Here you find 11 point defects in crystals that contain lithium with their maximum atomic spin moment, distance to the site's neighbours and change in volume per atom, each calculated with r2SCAN in VASP 6.6.1.

```
crystal	crystal structure	defect	max. spin moment of an atom (μB)	mean distance to neighbours (Å)	change in volume (%)
LiInS2	I-42d	25% Sb	0.3	2.8105	9.799
LiZnPS4	I-4	Sn-doped, cell of 35 atoms	0.1	2.3830	2.359
Li3PO4	Pmn2_1	Br-doped, cell of 32 atoms	0.3	2.2647	8.363
LiVPO5	Pnma	Zn-doped, cell of 32 atoms	1.3	2.0976	0.696
Li2O	R-3m	12.5% N, +2% biaxial strain in the (111) plane	0.6	2.0503	1.971
Li3ClO	Pm-3m	N-doped, cell of 40 atoms	0.6	1.9864	1.832
NaLiGeTeO6	R3	V-doped, cell of 40 atoms	1.0	1.9394	0.424
LiLa2FeO6	R-3	Mn-doped, cell of 40 atoms	2.5	1.8590	0.220
LiH	rock salt	3.7% Ni	0.8	1.8026	-1.383
LiRhF6	R-3	Fe-doped, cell of 32 atoms	2.5	1.7626	-1.106
LiO	P6_3/mmc	P-doped, cell of 32 atoms	0.3	1.6700	8.295
```

As the change in volume per atom rises, the maximum atomic spin moment tends to fall. The tendency breaks for LiInS2 with 25% Sb and Sn-doped LiZnPS4. With 9.799 % against 2.359 %, the change in volume per atom of LiInS2 with 25% Sb is larger, yet its maximum atomic spin moment (0.3 μB) is larger than that of Sn-doped LiZnPS4 (0.1 μB).